## Crystals that contain indium: density, mean nearest-neighbour distance and band gap

The following table collects the calculated density, mean nearest-neighbour distance and band gap of 13 crystals that contain indium. The calculations were carried out in VASP 6.6.1 at the r2SCAN level. The mean atomic mass given in the table is not a result of the calculations but follows directly from the chemical formula.

<table>
<tr><th>crystal</th><th>structure</th><th>density (g/cm³)</th><th>mean nearest-neighbour distance (Å)</th><th>band gap (eV)</th><th>mean atomic mass (u)</th></tr>
<tr><td>AlGa6InN8</td><td>P1</td><td>5.922</td><td>1.94</td><td>2.1</td><td>42.01</td></tr>
<tr><td>Zn4AlInO7</td><td>P6_3/mmc</td><td>5.699</td><td>1.96</td><td>1.8</td><td>39.64</td></tr>
<tr><td>Al5InSb6</td><td>Pm</td><td>4.461</td><td>2.68</td><td>1.3</td><td>81.69</td></tr>
<tr><td>YGa2InN4</td><td>P2/m</td><td>7.194</td><td>2.17</td><td>0.7</td><td>49.90</td></tr>
<tr><td>Ga2InAgS4</td><td>I4/m</td><td>4.580</td><td>2.43</td><td>0.4</td><td>61.30</td></tr>
<tr><td>AlIn3SbAs2P</td><td>Amm2</td><td>5.009</td><td>2.54</td><td>0.4</td><td>84.25</td></tr>
<tr><td>In6SbAs2P3</td><td>P-4m2</td><td>5.189</td><td>2.61</td><td>0.2</td><td>87.79</td></tr>
<tr><td>InAg3Au</td><td>R3m</td><td>11.332</td><td>2.90</td><td>0.0</td><td>127.08</td></tr>
<tr><td>AlIn3As2N2</td><td>Cmm2</td><td>5.773</td><td>2.18</td><td>0.0</td><td>68.66</td></tr>
<tr><td>ZnIn2SnSb4</td><td>Amm2</td><td>5.602</td><td>2.74</td><td>0.0</td><td>112.60</td></tr>
<tr><td>In2NiAg3</td><td>Pm</td><td>9.669</td><td>2.79</td><td>0.0</td><td>101.99</td></tr>
<tr><td>NaInO</td><td>P4_222</td><td>4.006</td><td>2.19</td><td>0.0</td><td>51.27</td></tr>
<tr><td>Li2InCu</td><td>F-43m</td><td>5.166</td><td>2.72</td><td>0.0</td><td>48.06</td></tr>
</table>

The mean nearest-neighbour distance and the mean atomic mass tend to rise together across the table. A counterexample is provided by Li2InCu and AlIn3As2N2. The mean nearest-neighbour distance is 2.72 Å for Li2InCu and 2.18 Å for AlIn3As2N2, so that of Li2InCu is larger. The mean atomic mass is 48.06 u for Li2InCu and 68.66 u for AlIn3As2N2, so that of Li2InCu is lower. The mean nearest-neighbour distance ranges from 1.94 Å for AlGa6InN8 to 2.90 Å for InAg3Au. With almost equal mean nearest-neighbour distance, at 2.74 Å for ZnIn2SnSb4 and 2.72 Å for Li2InCu, the two crystals differ distinctly in mean atomic mass, at 112.60 u and 48.06 u respectively.